For 8 crystals of space group I422 that contain copper, the density and lattice parameter a were calculated with PBE, using VASP, and the results are collected in the table.

| crystal | density (g/cm³) | a (Å) |
|---|---|---|
| Al4CuIr | 6.531 | 6.075 |
| In4CuAg | 7.960 | 6.870 |
| Al4CuPt | 6.478 | 6.126 |
| In4NiCu | 8.197 | 6.613 |
| Zr4CoCu | 7.228 | 6.541 |
| Al4CuRh | 4.963 | 6.029 |
| Al4CuRu | 4.875 | 5.992 |
| In4CuPd | 8.421 | 6.739 |

No crystal here exceeds In4CuAg in lattice parameter a, which reaches 6.870 Å, and none falls below Al4CuRu, which comes to 5.992 Å. In most pairs of crystals, the one with the larger lattice parameter a also has the higher density. In4CuAg and In4NiCu go against this tendency: In4CuAg has the larger lattice parameter a (6.870 Å against 6.613 Å), yet its density is lower, 7.960 g/cm³ against 8.197 g/cm³. Averaged over the 4 crystals that contain aluminium, the lattice parameter a is 6.056 Å, and over the remaining ones it is 6.691 Å.